I ran PBE calculations in VASP for 10 crystals that contain gold and collected their volume per atom, formation energy, Fermi velocity and density of states near the Fermi level in the table below.

| crystal | structure | volume per atom (Å³) | formation energy (eV/atom) | mean Fermi velocity (×10⁵ m/s) | DOS within 0.2 eV of the Fermi level (states/eV per atom) |
|---|---|---|---|---|---|
| NiAu | R-3m | 14.7 | 0.17 | 2.9 | 1.272 |
| CoAu | P4/mmm | 14.6 | 0.26 | 3.0 | 1.204 |
| TiCu2Au | F-43m | 14.7 | -0.16 | 3.2 | 0.841 |
| TiAu3 | I4/mmm | 17.3 | -0.30 | 3.5 | 0.755 |
| LaAu3 | P4/mmm | 22.9 | -0.51 | 6.5 | 0.444 |
| CuAuSb2 | P-3m1 | 22.0 | -0.03 | 8.0 | 0.438 |
| CdAuSn2 | P-3m1 | 26.1 | -0.09 | 8.3 | 0.370 |
| Cu2AuPt | F-43m | 14.8 | 0.01 | 7.6 | 0.354 |
| AuBiTeSe | R3m | 26.8 | -0.11 | 6.9 | 0.311 |
| MgAg2Au | Heusler | 18.0 | -0.23 | 12.3 | 0.302 |

Sorting by density of states near the Fermi level roughly reverses the order by volume per atom, since higher densities of states near the Fermi level tend to come with smaller volumes per atom. An exception is LaAu3: its density of states near the Fermi level is higher than that of Cu2AuPt (0.444 states/eV per atom against 0.354 states/eV per atom), yet its volume per atom is larger (22.9 Å³ against 14.8 Å³). I get the largest volume per atom for AuBiTeSe, at 26.8 Å³, and the smallest volume per atom for CoAu, at 14.6 Å³.